**Calculated effective electron mass, effective hole mass and band gap of crystals that contain bismuth**

Listed below are 13 crystals that contain bismuth together with their effective electron mass, effective hole mass and band gap. These quantities were computed at the GLLB-SC level, and GPAW was used for all calculations. All calculations were performed on geometries previously relaxed with PBE.

| crystal | structure | electron mass (mₑ) | hole mass (mₑ) | band gap (eV) |
|---|---|---|---|---|
| BiVO4 | I4_1/amd | 1.5 | 0.88 | 3.881 |
| Ti3Bi4O12 | C2/m | 0.8 | 1.77 | 3.844 |
| AlBiO3 | R32 | 0.7 | 1.11 | 2.682 |
| GaBiSb2Se6 | P1 | 0.6 | 1.08 | 2.172 |
| CuBiS2 | Pnma | 0.4 | 1.43 | 1.395 |
| Ag6BiSbSe6 | R3 | 0.4 | 0.50 | 1.522 |
| AlBiO3 | R3m | 0.4 | 1.74 | 5.011 |
| Li3Bi | P6_3/mmc | 0.3 | 0.30 | 1.235 |
| BiSbSe3 | Cc | 0.3 | 0.73 | 1.490 |
| ZnCdBi4S8 | I-4 | 0.3 | 1.27 | 2.268 |
| K2CuBiBr6 | Fm-3m | 0.3 | 0.47 | 1.879 |
| Na2Bi2TeS3 | Cm | 0.3 | 0.80 | 2.265 |
| BaSrMg4Bi4 | P-3m1 | 0.1 | 0.16 | 1.317 |

Among the crystals considered, AlBiO3 (R3m) has the largest band gap, at 5.011 eV, while the smallest band gap, 1.235 eV, is obtained for Li3Bi. On the whole, crystals with a larger effective hole mass are found to have a larger band gap. A deviation is observed for CuBiS2 compared with Na2Bi2TeS3. Its effective hole mass is larger (1.43 mₑ against 0.80 mₑ), but its band gap (1.395 eV) is smaller than that of Na2Bi2TeS3 (2.265 eV). For the 4 crystals that contain oxygen, the band gap averages 3.854 eV, against 1.727 eV for all other entries.